# Maximum shift of a host atom and maximum gap near the Fermi level of point defects in crystals that contain scandium

We calculate the maximum shift of a host atom and maximum gap near the Fermi level of 7 point defects in crystals that contain scandium with PBEsol in VASP 6.6.1 and collect the values in the table below.

```
crystal	crystal structure	defect	max. shift of a host atom (Å)	max. gap near the Fermi level (eV)
YScTa2O8	P2	Y interstitial, cell of 25 atoms	0.64	1.933
ScNbPb2O6	Amm2	O vacancy (next to 2 Sc), cell of 29 atoms	0.17	1.577
ScAl2InO6	P-3m1	Al interstitial, cell of 31 atoms	0.32	1.555
ScAl2N3	P3m1	N-on-Al antisite (site 2 of 2), cell of 24 atoms	0.31	0.438
LuScNi2Sb2	R3m	Lu vacancy, cell of 23 atoms	0.07	0.268
Sc3AlN4	R-3m	N vacancy (next to 6 Sc), cell of 31 atoms	0.06	0.251
ScInSb2Te6	–	In-on-Sb antisite (site 1 of 2), sheet, cell of 20 atoms	0.06	0.240
```

Of all entries, the Y interstitial in YScTa2O8 reaches the largest maximum gap near the Fermi level (1.933 eV), while the In-on-Sb antisite in ScInSb2Te6 stays at the smallest (0.240 eV). The table shows a tendency for the maximum shift of a host atom to increase with the maximum gap near the Fermi level. The O vacancy in ScNbPb2O6 and the Al interstitial in ScAl2InO6 go against this tendency: the O vacancy in ScNbPb2O6 has the larger maximum gap near the Fermi level (1.577 eV against 1.555 eV), yet its maximum shift of a host atom is smaller (0.17 Å against 0.32 Å). We split the table: the 3 crystals that contain oxygen average 1.688 eV in maximum gap near the Fermi level, the others 0.299 eV.